This table brings together the band gaps of 11 crystals that contain nitrogen. The numbers come from calculations with r2SCAN+D3(BJ) in GPAW. All calculations start from structures relaxed earlier with PBE+D3(BJ). The mean atomic mass listed for each crystal is fixed by its formula and is not an outcome of the calculations.

| crystal | structure | mean atomic mass (u) | band gap (eV) |
|---|---|---|---|
| LiH2N | Pccn | 6 | 3.8 |
| LiH4C3N3O4 | P-1 | 10 | 5.1 |
| NaLiH8C6N6O8 | P1 | 11 | 5.0 |
| NaH4C3N3O4 | P-1 | 11 | 5.1 |
| Al2GaB3N6 | Cm | 20 | 2.0 |
| BeGeN2 | P-6m2 | 27 | 0.0 |
| AlGa3B2N6 | P-6m2 | 28 | 1.9 |
| CdSiN2 | P-6m2 | 42 | 0.0 |
| Ga2PN | P-6m2 | 46 | 0.0 |
| ZnCdNCl | P3m1 | 57 | 0.0 |
| Ga3Se3N | P-62m | 66 | 1.6 |

Sorting the table by mean atomic mass shows that the band gap mostly goes the other way, so a higher mean atomic mass tends to go with a smaller band gap. Compare NaH4C3N3O4 with LiH2N: the mean atomic mass is higher for NaH4C3N3O4 (11 u against 6 u), while the band gap is larger (5.1 eV against 3.8 eV). Averaged over the 4 crystals that contain hydrogen, the band gap is 4.8 eV. For the others it is 0.8 eV.